Using SevenNet 0.13.0 and SevenNet-l3i5, the bulk modulus, Poisson's ratio, volume per atom and Young's modulus were calculated for 11 elemental crystals, as listed in the table below.

| crystal | structure | bulk modulus (GPa) | Poisson's ratio | volume per atom (Å³) | Young's modulus (GPa) |
|---|---|---|---|---|---|
| Y | hcp | 39.91 | 0.34 | 32.9 | 38.1 |
| Te | Pm-3m | 46.45 | 0.43 | 32.7 | 20.3 |
| Si | diamond | 92.47 | 0.28 | 20.4 | 123.1 |
| As | Pm-3m | 82.77 | 0.28 | 20.3 | 111.2 |
| Ta | bcc | 196.78 | 0.45 | 18.3 | 61.7 |
| Ti | hcp | 118.13 | 0.43 | 17.4 | 48.7 |
| Al | hcp | 74.35 | 0.39 | 16.5 | 48.1 |
| Mo | bcc | 271.58 | 0.44 | 15.9 | 94.6 |
| Pd | hcp | 163.61 | 0.36 | 15.5 | 133.9 |
| Ir | hcp | 346.64 | 0.36 | 14.5 | 301.2 |
| Cr | bcc | 256.29 | 0.35 | 11.6 | 236.1 |

The largest volume per atom belongs to Y, and the smallest to Cr. The volume per atom mostly falls as the bulk modulus rises. Si does not fit this tendency. Its bulk modulus is higher than that of Al (92.47 GPa against 74.35 GPa), yet its volume per atom is larger (20.4 Å³ against 16.5 Å³).